Calculated values: change in volume per atom and distance to the site's neighbours of iodine-doped crystals that contain tellurium

The following table gives calculated change in volume per atom and distance to the site's neighbours for 7 iodine-doped crystals that contain tellurium. The calculations used HSE06 as implemented in the unnamed plane-wave code.

| crystal | crystal structure | defect | change in volume (%) | mean distance to neighbours (Å) |
|---|---|---|---|---|
| GaInTe2 | I4/mcm | I-doped, cell of 32 atoms | 1.873 | 2.79 |
| PdTe | NiAs type | I-doped, cell of 32 atoms | 0.752 | 2.91 |
| SnTe | rock salt | I-doped, cell of 32 atoms | 0.868 | 3.31 |
| Hf5Te4 | I4/m | I-doped, cell of 27 atoms | -0.105 | 2.97 |
| Ga4SnSb2Te | I-42m | I-doped, cell of 32 atoms | 2.214 | 2.99 |
| GaTe | rock salt | I-doped, cell of 32 atoms | 1.296 | 3.05 |
| AgInTe2 | I-42d | I-doped, cell of 32 atoms | 1.759 | 3.06 |

Of all entries, the largest change in volume per atom belongs to I-doped Ga4SnSb2Te (2.214 %) and the smallest change in volume per atom to I-doped Hf5Te4 (-0.105 %). Knowing the change in volume per atom of one of these crystals gives little indication of its distance to the site's neighbours. A mean change in volume per atom of 1.794 % applies to the 3 crystals that contain gallium, while the rest average 0.819 %.